For 9 crystals that contain yttrium, the densities of states near the Fermi level were calculated with PBEsol using FLEUR, and the results are collected in the table. The mean atomic mass was taken from the chemical formula and was not calculated.

\begin{tabular}{lrr}
\hline
crystal & mean atomic mass (u) & DOS within 0.2 eV of the Fermi level (states/eV per atom) \\
\hline
YCu5 (P6/mmm) & 68 & 0.525 \\
YCu2Sn (Heusler) & 84 & 0.276 \\
Y2HfNb (Pmm2) & 112 & 1.221 \\
YMg (CsCl type) & 57 & 1.260 \\
YPb2PS6 (Fm-3m) & 73 & 0.360 \\
YCo5 (P6/mmm) & 64 & 1.551 \\
ErYCdAg (F-43m) & 119 & 4.564 \\
Y3PbC (Pm-3m) & 97 & 0.444 \\
Y3CdN (Pm-3m) & 79 & 0.816 \\
\hline
\end{tabular}

The density of states near the Fermi level did not follow the mean atomic mass in any clear way across these crystals. The highest density of states near the Fermi level in the table was found for ErYCdAg (4.564 states/eV per atom), the lowest density of states near the Fermi level for YCu2Sn (0.276 states/eV per atom).